## Tabulated distance to the site's neighbours and change in volume per atom for point defects in crystals that contain carbon

Each of the 8 point defects in crystals that contain carbon in the table has been treated with PET-MAD-S 1.6 in UPET, and the distance to the site's neighbours and change in volume per atom given there are the results of these calculations.

```
crystal     crystal structure                      defect  mean distance to neighbours (Å)  change in volume (%)
W2Si3C5                  P3m1                       20% N                            2.032                 -1.94
Hf5Al2C3                 R-3m                    6.67% Ta                            2.297                 -0.78
SiC                       R3m                     4.17% N                            1.903                 -0.45
Hf2Ti4C3N3                 C2   B-doped, cell of 36 atoms                            2.226                  0.90
Si5PbC6                  P3m1  Ga-doped, cell of 36 atoms                            2.049                  0.93
HfTaNbC3                 I4mm                     16.7% B                            2.272                  1.43
Na4CaCS                 P-6m2  As-doped, cell of 28 atoms                            2.902                  1.85
Hf2HC                    R-3m   P-doped, cell of 28 atoms                            2.452                  3.73
```

Of the crystals listed, As-doped Na4CaCS has the largest distance to the site's neighbours, at 2.902 Å, and SiC with 4.17% N the smallest, at 1.903 Å. Broadly speaking, distance to the site's neighbours and change in volume per atom move together: the crystals whose distance to the site's neighbours is larger mostly show a larger change in volume per atom. A comparison of Hf5Al2C3 with 6.67% Ta with Ga-doped Si5PbC6 runs the other way. With 2.297 Å against 2.049 Å, the distance to the site's neighbours of Hf5Al2C3 with 6.67% Ta is larger, while its change in volume per atom, -0.78 % against 0.93 %, is smaller. Despite an almost equal distance to the site's neighbours, 2.032 Å for W2Si3C5 with 20% N and 2.049 Å for Ga-doped Si5PbC6, the two crystals show a distinctly different change in volume per atom: -1.94 % and 0.93 %, respectively. The 3 crystals that contain silicon have a mean distance to the site's neighbours of 1.995 Å, compared with 2.430 Å for the rest.